Listed below are mean nearest-neighbour distance, bulk modulus and effective hole mass of 7 crystals of three elements. All values were calculated with LDA using the unnamed code.

```
crystal	structure	mean nearest-neighbour distance (Å)	bulk modulus (GPa)	hole mass (mₑ)
ZrPI	P3m1	2.6671	34.47	0.746
B4P3N	Cm	1.7670	198.83	0.356
Zn5CdTe6	C222	2.6456	59.33	0.231
LuTaO4	Pc	1.9419	172.35	2.436
Ga2AsP	P3m1	2.3608	81.80	0.150
Ga2AsP	R3m	2.3575	81.84	0.146
SrSeS	Cc	2.5210	47.97	1.090
```

The mean nearest-neighbour distance is largest for ZrPI and smallest for B4P3N. As a rule, though not in every case, the crystals with a larger mean nearest-neighbour distance have a lower bulk modulus. Zn5CdTe6 and SrSeS go against this tendency. The mean nearest-neighbour distance of Zn5CdTe6 is 2.6456 Å and that of SrSeS is 2.5210 Å, but the bulk modulus of Zn5CdTe6, 59.33 GPa, is higher than that of SrSeS, 47.97 GPa.